## Crystals with the cubic Laves structure that contain aluminium: formation energy and Grüneisen parameter

Below are 6 crystals with the cubic Laves structure that contain aluminium with their formation energy and Grüneisen parameter, calculated with PBEsol using VASP.

| crystal | formation energy (eV/atom) | Grüneisen parameter at 300 K |
|---|---|---|
| SrAl2 | -0.28 | 1.58 |
| ScAl2 | -0.49 | 1.53 |
| CaAl2 | -0.34 | 1.52 |
| LuAl2 | -0.50 | 1.52 |
| YAl2 | -0.55 | 1.47 |
| LaAl2 | -0.51 | 1.36 |

- The Grüneisen parameter is largest for SrAl2 (1.58) and smallest for LaAl2 (1.36).
- Ordering the crystals by rising Grüneisen parameter puts them roughly in order of rising formation energy too.
- ScAl2 and CaAl2 run the other way. The Grüneisen parameter of ScAl2, at 1.53, is larger than the 1.52 of CaAl2, yet the formation energy of ScAl2 is lower, at -0.49 eV/atom against -0.34 eV/atom.
- Along ScAl2 1.53, YAl2 1.47, LaAl2 1.36, where only one element changes down its group, the Grüneisen parameter drops step by step.